Table of band gap, effective electron mass, density and mean nearest-neighbour distance for crystals of space group P3m1

The following band gap, effective electron mass, density and mean nearest-neighbour distance of 6 crystals of space group P3m1 come from calculations I ran in VASP with rev-vdW-DF2.

| crystal | band gap (eV) | electron mass (mₑ) | density (g/cm³) | mean nearest-neighbour distance (Å) |
|---|---|---|---|---|
| GaInS2 | 0.83 | 0.2 | 4.289 | 2.451 |
| Zn2GeO3 | 0.70 | 0.3 | 5.178 | 2.012 |
| Sr3SnI8 | 1.91 | 0.4 | 4.391 | 3.263 |
| AlAsPN | 0.61 | 0.5 | 3.361 | 2.103 |
| Ca3SnBr8 | 2.29 | 0.5 | 3.718 | 2.929 |
| W3MoSe7S | 0.83 | 0.5 | 8.427 | 2.523 |

I find the largest value of band gap for Ca3SnBr8, 2.29 eV, and the smallest for AlAsPN, 0.61 eV. Crystals with a larger mean nearest-neighbour distance mostly have a larger band gap as well. The tendency does not hold for Sr3SnI8 and Ca3SnBr8. Although Sr3SnI8 has the larger mean nearest-neighbour distance, 3.263 Å compared with 2.929 Å, its band gap of 1.91 eV is smaller than the 2.29 eV of Ca3SnBr8.